Crystals that contain hafnium: elastic constant C33, Young's modulus and density

Listed here are 8 crystals that contain hafnium together with their elastic constant C33, Young's modulus and density, each calculated with GFN1-xTB in tblite 0.8.0.

| crystal | C33 (GPa) | Young's modulus (GPa) | density (g/cm³) |
|---|---|---|---|
| HfW3Se4S4 (P-6m2) | 79 | 74.0 | 8.6 |
| HfTiV2C2N2 (P4/mmm) | 542 | 300.8 | 8.4 |
| HfTi4N5 (R-3m) | 362 | 281.5 | 7.8 |
| HfTi3C3N (R3m) | 396 | 320.7 | 7.6 |
| HfW3S8 (P-6m2) | 77 | 73.1 | 7.5 |
| HfSi4PbN8 (R3m) | 275 | 228.4 | 6.9 |
| HfSi4C5 (P3m1) | 343 | 124.2 | 4.7 |
| HfTi3S8 (P-4m2) | 151 | 77.2 | 4.5 |

HfTiV2C2N2 shows the highest elastic constant C33, 542 GPa, whereas HfW3S8 shows the lowest, 77 GPa. In most cases, a crystal with a higher Young's modulus also has a higher elastic constant C33. The tendency does not hold for HfTi3C3N and HfTiV2C2N2. Although the Young's modulus of HfTi3C3N is higher (320.7 GPa, compared with 300.8 GPa), its elastic constant C33 of 396 GPa is lower than the 542 GPa of HfTiV2C2N2. Of the crystals in the table, 3 contain sulfur. Their mean elastic constant C33 is 102 GPa, while that of the other crystals is 384 GPa.